The work function, surface energy and mean nearest-neighbour distance given below for 12 films that contain silicon were obtained from PBEsol calculations performed with VASP 6.6.1.

```
crystal	crystal structure	film	work function (eV)	surface energy (J/m²)	mean nearest-neighbour distance (Å)
BaSi2(11-20)	P6/mmm	8.2 Å	3.2	0.5	2.7186
ScHfSi(10-10)	P6_3/mmc	16.1 Å	3.4	1.8	2.7476
TiSi(100)	Cmmm	10.8 Å	3.9	1.8	2.6072
ZrHfSi2(010)	Pmc2_1	10.5 Å	3.9	2.5	2.5520
ZrPtSi(001)	Pnma	7.5 Å	4.0	2.5	2.5491
ZrCuSiAs(100)	P4/nmm	7.3 Å	4.6	1.8	2.4809
Fe2Si(001)	I4/mmm	17.6 Å	4.6	3.2	2.3629
PtIrSi2(010)	P2_1/m	3.6 Å	4.7	1.7	2.3498
Pd6Si2Ge(10-10)	P-62m	22.7 Å	4.8	1.7	2.4353
NiPdSi2(110)	P4mm	4.6 Å	4.9	1.1	2.3404
CoNi2Si6(100)	I4/mmm	5.7 Å	5.0	1.8	2.2992
CoPtSi4(11-20)	R-3m	7.7 Å	5.1	1.6	2.3249
```

Crystals with a larger work function generally have a smaller mean nearest-neighbour distance, although the trend is not without exceptions. A comparison of ScHfSi(10-10) and BaSi2(11-20) runs against this tendency. ScHfSi(10-10) has the larger work function of the two (3.4 eV against 3.2 eV), while its mean nearest-neighbour distance (2.7476 Å) is larger than that of BaSi2(11-20) (2.7186 Å). The values of work function span the interval between 3.2 eV, for BaSi2(11-20), and 5.1 eV, for CoPtSi4(11-20).